This entry covers 11 nitrogen vacancies in crystals that contain nitrogen. Their outward shift of the neighbours and maximum shift of a host atom were calculated with CHGNet 0.3.0, using the chgnet package.

```
crystal     crystal structure                                                                defect  mean outward shift of neighbours (Å)  max. shift of a host atom (Å)
Si3Ge3N8                  P-6                            N vacancy (next to 3 Ge), cell of 27 atoms                                 0.052                           0.05
YSc5N6                   P2/m                             N vacancy (site 1 of 4), cell of 23 atoms                                 0.087                           0.11
Ge3N4                  P6_3/m                             N vacancy (site 1 of 2), cell of 27 atoms                                 0.132                           0.13
AlIn3N4                  P3m1                             N vacancy (site 3 of 4), cell of 31 atoms                                 0.073                           0.14
GaIn2N3                  P3m1                             N vacancy (site 1 of 6), cell of 35 atoms                                 0.050                           0.15
Sc3InN4                  Pmm2                             N vacancy (site 3 of 4), cell of 31 atoms                                 0.069                           0.17
GaAlN2                   C222  N vacancy, −0.5% biaxial strain in the (110) plane, cell of 31 atoms                                 0.158                           0.17
GaInN2                   P3m1                   N vacancy (next to 1 Ga and 3 In), cell of 31 atoms                                 0.103                           0.25
Al3GaIn2N6                 Cm                   N vacancy (next to 3 Al and 1 In), cell of 35 atoms                                 0.203                           0.28
Al5In3N8                   Pm                             N vacancy (site 6 of 8), cell of 31 atoms                                 0.177                           0.36
Si5GeN8                    Pm                             N vacancy (site 1 of 8), cell of 27 atoms                                -0.122                           0.46
```

These data show no clear trend of maximum shift of a host atom with outward shift of the neighbours. The outward shift of the neighbours is largest for the N vacancy in Al3GaIn2N6, with 0.203 Å. It is smallest for the N vacancy in Si5GeN8, with -0.122 Å. The 4 crystals that contain aluminium have a mean outward shift of the neighbours of 0.153 Å. The others have a mean of 0.053 Å.